The 11 point defects in crystals that contain zirconium considered here were each calculated with r2SCAN, using VASP 6.6.1, and their outward shift of the neighbours, defect formation energy and gap between filled and empty levels are collected in the table.

```
crystal     crystal structure                                               defect  mean outward shift of neighbours (Å)  defect formation energy (eV)  gap between filled and empty levels (eV)
Zr2HfS6                 P-3m1   S vacancy (next to 3 S and 4 Zr), cell of 35 atoms                                -0.161                        -0.264                                     0.000
ZrHfSe4                     –           Hf-on-Zr antisite, sheet, cell of 24 atoms                                -0.024                         0.045                                     0.970
ZrTiPb2O6                Pmm2           O vacancy (next to 2 Zr), cell of 29 atoms                                 0.025                         5.628                                     0.929
ZrSn3O8                  Immm            O vacancy (site 3 of 3), cell of 23 atoms                                -0.039                         4.747                                     1.544
ZrTi2Pb3O9               Pmm2            O vacancy (site 5 of 6), cell of 29 atoms                                 0.005                         5.669                                     0.782
ZrSi5N8                   I-4           N vacancy (next to 3 Si), cell of 27 atoms                                 0.014                         5.216                                     0.883
ZrHf3O8                  Amm2           Hf vacancy (site 1 of 2), cell of 23 atoms                                 0.035                        17.164                                     0.979
Zr3SiO8                  Cmmm           Zr vacancy (site 1 of 2), cell of 23 atoms                                 0.135                        15.682                                     0.000
Zr2HfTiO8               I-42m                  Ti-on-Zr antisite, cell of 24 atoms                                -0.175                         1.505                                     3.532
Mg2Zr3O8               P6_3mc  O vacancy (next to 1 Mg and 3 Zr), cell of 25 atoms                                -0.022                         7.398                                     1.805
ZrCoBi           half-Heusler                  Bi-on-Co antisite, cell of 24 atoms                                 0.316                         7.276                                     0.000
```

Among the crystals in the table, the Hf vacancy in ZrHf3O8 has the highest defect formation energy, at 17.164 eV, and the S vacancy in Zr2HfS6 has the lowest defect formation energy, at -0.264 eV. A positive relation between outward shift of the neighbours and defect formation energy is apparent. Crystals whose outward shift of the neighbours is larger generally have a higher defect formation energy, though not in every case. The O vacancy in ZrTiPb2O6 and the O vacancy in Mg2Zr3O8 go against this tendency. The O vacancy in ZrTiPb2O6 has the larger outward shift of the neighbours of the two (0.025 Å against -0.022 Å). Yet its defect formation energy is lower: 5.628 eV against 7.398 eV. The mean defect formation energy is 8.256 eV for the 7 entries that contain oxygen and 3.068 eV for all other entries. The defects considered carry no charge. Their energies are stated for atoms exchanged with the pure elements.